# Bulk modulus, minimum direct gap, longitudinal speed of sound and transverse speed of sound of crystals that contain phosphorus

The following table holds calculated bulk modulus, minimum direct gap, longitudinal speed of sound and transverse speed of sound for 8 crystals that contain phosphorus. The unnamed code was used with HSE06 for all of them.

| crystal | bulk modulus (GPa) | minimum direct gap (eV) | longitudinal speed of sound (km/s) | transverse speed of sound (km/s) |
|---|---|---|---|---|
| Na3P (ReO3 type) | 14.50 | 1.1 | 4.86 | 2.63 |
| PNO (I2_12_12_1) | 54.83 | 7.2 | 7.08 | 4.70 |
| Al3CuP2Te2 (P-4m2) | 70.02 | 1.4 | 5.38 | 2.95 |
| Al3CuP2Se2 (P-4m2) | 77.92 | 1.9 | 6.01 | 3.28 |
| Ga2CuPS2 (I-4m2) | 81.32 | 1.6 | 5.70 | 3.16 |
| Al3CuP2S2 (P-4m2) | 85.09 | 2.3 | 7.02 | 3.83 |
| Al5InP6 (C222) | 86.99 | 2.3 | 7.30 | 4.11 |
| Al2B4Sb2As3P (Cm) | 102.71 | 1.3 | 6.64 | 4.06 |

The longitudinal speed of sound and the minimum direct gap tend to rise together. There may be exceptions. Not every pair follows the trend. For Al2B4Sb2As3P, the longitudinal speed of sound is 6.64 km/s and the minimum direct gap is 1.3 eV. For Ga2CuPS2, they are 5.70 km/s and 1.6 eV. So Al2B4Sb2As3P has the higher longitudinal speed of sound but the smaller minimum direct gap. The series Al3CuP2S2 2.3 eV, Al3CuP2Se2 1.9 eV, Al3CuP2Te2 1.4 eV replaces one element by the next one down the group. Each step lowers the minimum direct gap. PNO (7.08 km/s) and Al3CuP2S2 (7.02 km/s) are close in longitudinal speed of sound. In minimum direct gap they are far apart, at 7.2 eV and 2.3 eV. The largest minimum direct gap in the table belongs to PNO, at 7.2 eV. The smallest belongs to Na3P, at 1.1 eV.